**Crystals that contain calcium and their density, shear modulus and elastic constant C11**

We calculated the density, shear modulus and elastic constant C11 of 7 crystals that contain calcium with PBE+D3(BJ). The runs were done in CP2K 2026.2. The table shows the results.

| crystal | structure | density (g/cm³) | shear modulus (GPa) | C11 (GPa) |
|---|---|---|---|---|
| CaAgAs | P6_3/mmc | 5.676 | 33.3 | 142 |
| SrCaGe2O6 | P4/mmm | 5.500 | 118.7 | 289 |
| Ca3PbO | Pm-3m | 5.029 | 47.8 | 110 |
| Ca2LiTl | Heusler | 4.408 | 21.9 | 46 |
| SrCaF4 | P4/mmm | 3.695 | 34.3 | 118 |
| Ca2LiIn | Heusler | 3.038 | 21.8 | 46 |
| Ca2LiGa | Heusler | 2.589 | 24.0 | 52 |

Crystals with a higher elastic constant C11 mostly have a higher density. Ca2LiGa is an exception. Its elastic constant C11 is higher than that of Ca2LiTl (52 GPa against 46 GPa). But its density is lower: 2.589 g/cm³ against 4.408 g/cm³.

Split the table into the 3 crystals that contain lithium and the rest. The mean density is 3.345 g/cm³ for the first group and 4.975 g/cm³ for the second. The density ranges from 2.589 g/cm³ for Ca2LiGa to 5.676 g/cm³ for CaAgAs. Consider Ca2LiGa 2.589 g/cm³, Ca2LiIn 3.038 g/cm³, Ca2LiTl 4.408 g/cm³. One element goes down a group from each crystal to the next. The density rises every time.